## Calculated values: elastic constant C44, transverse speed of sound, density and elastic constant C13 of crystals that contain tin

For 11 crystals that contain tin I calculated elastic constant C44, transverse speed of sound, density and elastic constant C13 with PET-OMAD-S. The runs were done in UPET 0.3.1, and the results are in the table.

| crystal | C44 (GPa) | transverse speed of sound (km/s) | density (g/cm³) | C13 (GPa) |
|---|---|---|---|---|
| MgSnB2O6 (R-3) | 68 | 4.41 | 4.50 | 72 |
| SiSn (P3m1) | 24 | 2.47 | 4.54 | 33 |
| ZnSnSb2 (I-42d) | 27 | 1.89 | 5.74 | 35 |
| CdSnN2 (R3m) | 33 | 2.37 | 6.85 | 77 |
| ZnBeGeSnP4 (I-4) | 60 | 3.33 | 4.13 | 57 |
| Cu3Au3Sn5Bi (P3m1) | 32 | 1.60 | 10.55 | 60 |
| Si5Ge4Sn3 (P3m1) | 26 | 2.65 | 4.51 | 34 |
| MgAg2SnSe4 (I-42m) | 21 | 1.64 | 5.24 | 44 |
| SnSiO4 (I4_1/a) | 52 | 3.43 | 5.98 | 137 |
| Au2SnBi (P-6m2) | 19 | 1.26 | 12.56 | 69 |
| GeSn4Te5 (I4) | 7 | 1.75 | 6.56 | -1 |

The density of Au2SnBi is the highest in the set (12.56 g/cm³), and that of ZnBeGeSnP4 is the lowest (4.13 g/cm³). As transverse speed of sound goes up, density mostly goes down: entries with a higher transverse speed of sound usually show a lower density. CdSnN2 and MgAg2SnSe4 do not fit the tendency. The transverse speed of sound of CdSnN2 is higher (2.37 km/s against 1.64 km/s), while its density is higher (6.85 g/cm³ against 5.24 g/cm³).